Calculated values of band gap, mean nearest-neighbour distance and in-plane Young's modulus for 8 sheets that contain sulfur follow. Method: PBE. Program: CP2K.

| crystal | band gap (eV) | mean nearest-neighbour distance (Å) | in-plane Young's modulus (N/m) |
|---|---|---|---|
| PbS | 2.07 | 2.706 | 18.73 |
| SnPbSeS | 1.23 | 2.705 | 48.31 |
| Hf3Te2SeS3 | 0.40 | 2.638 | 69.25 |
| SbAsS3 | 0.84 | 2.636 | 72.97 |
| WMoTe3S | 1.09 | 2.579 | 91.81 |
| Re2SeS3 | 0.00 | 2.419 | 104.53 |
| CrS2 | 0.00 | 2.358 | 60.72 |
| HfS3 | 1.22 | 2.341 | 93.58 |

Re2SeS3 has the highest in-plane Young's modulus in the table (104.53 N/m), and PbS has the lowest in-plane Young's modulus (18.73 N/m). Where the mean nearest-neighbour distance is larger, the in-plane Young's modulus is usually lower. Compare SbAsS3 and CrS2: mean nearest-neighbour distance 2.636 Å against 2.358 Å, in-plane Young's modulus 72.97 N/m against 60.72 N/m. Despite the larger mean nearest-neighbour distance, SbAsS3 has the higher in-plane Young's modulus.